## Table of formation energy, mean nearest-neighbour distance and density for crystals of space group Pm

I have now computed formation energy, mean nearest-neighbour distance and density for 7 crystals of space group Pm with LDA, running VASP 6.6.1, and the results are collected in the following table. I list the mean atomic mass for reference. It comes from the chemical formula, not from the calculations.

```
crystal      formation energy (eV/atom)  mean nearest-neighbour distance (Å)  mean atomic mass (u)  density (g/cm³)
Mn2Fe5NiB4                       -0.404                                2.071                    41              8.2
Zn5Cd2HgS8                       -0.734                                2.332                    63              5.1
Mg3Zn4CdS8                       -1.082                                2.335                    44              3.6
CdFeSb2S2                        -0.277                                2.382                    79              6.7
NiPt7Si6Ge2                      -0.652                                2.387                   109             12.3
Zr5Nb3                            0.157                                2.797                    92              7.7
Ba4I5Cl3                         -2.422                                3.188                   108              5.1
```

Of the crystals in the table, Ba4I5Cl3 has the largest mean nearest-neighbour distance (3.188 Å) and Mn2Fe5NiB4 the smallest mean nearest-neighbour distance (2.071 Å). As far as I can see, the mean nearest-neighbour distance tends to follow the mean atomic mass: where the mean atomic mass is higher, the mean nearest-neighbour distance is usually larger too. I note an exception in Zn5Cd2HgS8 compared with Mg3Zn4CdS8: its mean atomic mass is higher (63 u versus 44 u), while its mean nearest-neighbour distance is smaller (2.332 Å versus 2.335 Å). Although NiPt7Si6Ge2 (109 u) and Ba4I5Cl3 (108 u) are nearly equal in mean atomic mass, they differ clearly in mean nearest-neighbour distance, with 2.387 Å and 3.188 Å respectively. LDA usually gives volumes slightly smaller than measured, and so densities slightly too high.